We tabulate the mean nearest-neighbour distance and formation energy for 14 crystals of space group P-3m1. Every entry was calculated. The method is r2SCAN, and the program is VASP. These results do not tell us whether every crystal here can be made. Some of them exist only on paper.

| crystal | mean nearest-neighbour distance (Å) | formation energy (eV/atom) |
|---|---|---|
| SnPb3C2 | 2.1137 | 0.875 |
| Cu2Pt3 | 2.4988 | 0.101 |
| Ge3SeS2 | 2.7220 | -0.143 |
| Ag3Bi2SbTe6 | 3.0481 | -0.154 |
| AlInAs2 | 2.6979 | -0.180 |
| SrAl2C2 | 2.2370 | -0.281 |
| Al3Co2 | 2.4016 | -0.384 |
| SrZn2N2 | 2.2337 | -0.458 |
| Ta5AlC6 | 2.2138 | -0.578 |
| TiNb3Al2Rh6 | 2.5625 | -0.666 |
| Al3CoNiRu | 2.4706 | -0.675 |
| ScAuTe2 | 2.9612 | -0.779 |
| Hf4Mo2CN5 | 2.1972 | -1.169 |
| ZrNb2N3 | 2.2259 | -1.434 |

The formation energy does not follow the mean nearest-neighbour distance in any clear way here.